**Results for mean nearest-neighbour distance and elastic constant C33 of crystals of space group I-4m2**

For 17 crystals of space group I-4m2, the mean nearest-neighbour distance and elastic constant C33 were calculated with PBEsol using VASP, and the values are given below.

```
crystal      mean nearest-neighbour distance (Å)  C33 (GPa)
Mg2Cd3Te5                                  2.796       48.7
CdHg2Te3                                   2.817       51.2
Hg3Te2Se                                   2.752       53.1
ZnHg2Te3                                   2.732       57.0
Zn3Te2Se                                   2.548       74.3
BaMgGa3                                    2.812       78.2
Zn3TeSe2                                   2.485       80.4
Al3Sb2P                                    2.540       90.0
GaIn2As2P                                  2.513       92.9
In2BSb2As                                  2.501       98.4
Al2InP2N                                   2.201      105.5
Ga2InAsP2                                  2.418      112.2
Al2InP3                                    2.401      113.2
Al2BSb2As                                  2.406      121.8
Al2Ga2InP5                                 2.383      122.7
Al2Ga2B3As7                                2.249      170.4
Ga2InB2P5                                  2.180      195.3
```

The lowest elastic constant C33 was calculated for Mg2Cd3Te5 and the highest for Ga2InB2P5, with values of 48.7 GPa and 195.3 GPa respectively. Where the elastic constant C33 is higher, the mean nearest-neighbour distance is mostly smaller. Against the trend, a higher elastic constant C33 is found for Al2BSb2As than for Al2InP2N (121.8 GPa and 105.5 GPa), whereas the mean nearest-neighbour distance of Al2BSb2As is larger: 2.406 Å, compared with 2.201 Å.